The following table holds calculated values of the density, volume per atom and minimum direct gap for 10 crystals of four elements. The calculations were done with PBE in CP2K.

```
crystal              density (g/cm³)  volume per atom (Å³)  minimum direct gap (eV)
LuAlGa2Se6 (R3)                  5.7                 23.69                     0.25
NaAgPdH4 (I-4m2)                 4.8                 11.87                     0.83
Zn3Cd2Se2S3 (R3m)                4.7                 23.88                     0.70
Al2Ga3As3P2 (Imm2)               4.0                 22.59                     1.17
Al2InBN4 (Cm)                    4.6                 10.64                     1.73
Nb2PbAs2O9 (I4/mmm)              6.3                 12.91                     1.35
InB2PN2 (P3m1)                   4.8                 11.36                     0.33
CsNaTa2O6 (P4/mmm)               7.7                 13.20                     2.25
LaV2BiO8 (I-4m2)                 5.2                 15.33                     3.12
La2ScAlO6 (P-6m2)                5.1                 14.65                     3.28
```

The minimum direct gap is largest for La2ScAlO6 (3.28 eV) and smallest for LuAlGa2Se6 (0.25 eV). When the crystals are compared by minimum direct gap and by density, no clear connection between the two is found. The 4 crystals that contain oxygen have a mean minimum direct gap of 2.50 eV, and the others one of 0.83 eV.